Calculated work function and density of states near the Fermi level for films with (001) faces

This brief covers 15 films with (001) faces. For each, it gives work function and density of states near the Fermi level. The values come from PBE calculations run in SIESTA. These calculations start from structures relaxed with PBEsol.

| crystal | crystal structure | film | work function (eV) | DOS within 0.2 eV of the Fermi level (states/eV per atom) |
|---|---|---|---|---|
| Hf2TiC3(001) | Immm | 19.1 Å | 2.9 | 0.247 |
| IrSi(001) | Pnma | 6.3 Å | 4.8 | 0.466 |
| Ag2Au3(001) | Immm | 14.3 Å | 4.0 | 0.256 |
| ScSe(001) | rock salt | 13.5 Å | 2.9 | 0.579 |
| PdSbSe(001) | P2_13 | 12.6 Å | 4.7 | 0.341 |
| Al4Co3(001) | C2/m | 9.0 Å | 4.0 | 1.047 |
| TaNbC2(001) | – | 9 Å, Nb at the surface | 3.3 | 0.411 |
| MoGe(001) | P2_13 | 9.9 Å | 4.0 | 0.690 |
| Co2Cu(001) | P2/m | 18.2 Å | 4.9 | 1.048 |
| TiW(001) | P2_1/m | 5.1 Å | 2.7 | 1.928 |
| TaC(001) | – | 9 Å, Ta at the surface | 3.3 | 0.306 |
| ScSi(001) | Cmcm | 7.3 Å | 3.3 | 0.648 |
| NiS(001) | rock salt | 14.0 Å | 5.1 | 0.799 |
| Ni2SiGe(001) | P2_1 | 9.2 Å | 4.4 | 0.313 |
| Au2Pd3(001) | – | 10 Å, Au at the surface | 5.0 | 1.193 |

Knowing the work function of a crystal here says little about its density of states near the Fermi level. Mean density of states near the Fermi level: 0.321 states/eV per atom for the 3 crystals that contain carbon, 0.776 states/eV per atom for all others. At the top of the density of states near the Fermi level range is TiW(001), with 1.928 states/eV per atom. At the bottom is Hf2TiC3(001), with 0.247 states/eV per atom.